Listed below are 8 point defects in crystals that contain silver with their gap between filled and empty levels, distance to the site's neighbours and change in volume per atom, as obtained from r2SCAN calculations in the unnamed code.

| crystal | crystal structure | defect | gap between filled and empty levels (eV) | mean distance to neighbours (Å) | change in volume (%) |
|---|---|---|---|---|---|
| BeAg2SiS4 | I-4 | Ge-doped, cell of 40 atoms | 2.400 | 2.229 | 0.7 |
| LaTa2AgO7 | I-4m2 | Nb-doped, cell of 44 atoms | 1.702 | 2.010 | 0.0 |
| AlAgO2 | P6_3/mmc | 25% As | 1.046 | 2.118 | 6.1 |
| InAg2BSe4 | I-4 | Ga-doped, cell of 32 atoms | 1.024 | 2.445 | -1.6 |
| Ag2SiTe3 | Cmc2_1 | Pb-doped, cell of 36 atoms | 0.000 | 3.160 | 1.5 |
| AlAgSnTe4 | I-4 | Zn-doped, cell of 35 atoms | 0.000 | 2.657 | -1.1 |
| AlAgS2 | P3m1 | Cd-doped, cell of 36 atoms | 0.000 | 2.661 | 1.1 |
| Ga2CuAgTe2Se2 | C2 | 10% Zn | 0.000 | 2.536 | -0.3 |

For most crystals in the table, a larger distance to the site's neighbours is accompanied by a smaller gap between filled and empty levels. An exception to this tendency is Ge-doped BeAg2SiS4: its distance to the site's neighbours is larger than that of Nb-doped LaTa2AgO7 (2.229 Å against 2.010 Å), yet its gap between filled and empty levels is larger (2.400 eV against 1.702 eV). The average gap between filled and empty levels differs between the 3 crystals that contain tellurium (0.000 eV) and the rest of the table (1.234 eV).